Table of Poisson's ratio and lattice parameter a for crystals of space group P3m1

The Poisson's ratio and lattice parameter a of 14 crystals of space group P3m1 were calculated with rev-vdW-DF2. The program was VASP 6.6.1. The results are in the table.

| crystal | Poisson's ratio | a (Å) |
|---|---|---|
| Hf2Se3S | 0.213 | 3.7043 |
| Ag2PbBiI | 0.419 | 4.6822 |
| WMoSe2S2 | 0.208 | 3.2342 |
| Ga2TeSe | 0.245 | 3.9628 |
| AlGaIn2Te4 | 0.251 | 4.2127 |
| Ge3Te2Se | 0.216 | 4.1317 |
| SnSeS | 0.252 | 3.7758 |
| HfPtS4 | 0.250 | 3.5848 |
| Al2TeSe | 0.247 | 3.9361 |
| TiSeS | 0.214 | 3.4493 |
| NbWSe2S2 | 0.245 | 3.3109 |
| NbPtSe2S2 | 0.234 | 3.5390 |
| MoSeS | 0.234 | 3.2258 |
| In2TeSe | 0.268 | 4.2157 |

Of all the crystals, Ag2PbBiI has the highest Poisson's ratio. It is 0.419. At the other end stands WMoSe2S2, with 0.208. There is a trend. A larger lattice parameter a tends to go with a higher Poisson's ratio. The trend has exceptions. One is Ge3Te2Se. Its lattice parameter a is 4.1317 Å, above the 3.5848 Å of HfPtS4. But its Poisson's ratio, 0.216, is lower than the 0.250 of HfPtS4. Hf2Se3S and NbWSe2S2 give a second exception. Hf2Se3S has the larger lattice parameter a, 3.7043 Å against 3.3109 Å. Yet its Poisson's ratio is lower, at 0.213 against 0.245 for NbWSe2S2. Now group the crystals. Those that contain selenium number 11. Their Poisson's ratio averages 0.234, against 0.307 for the others.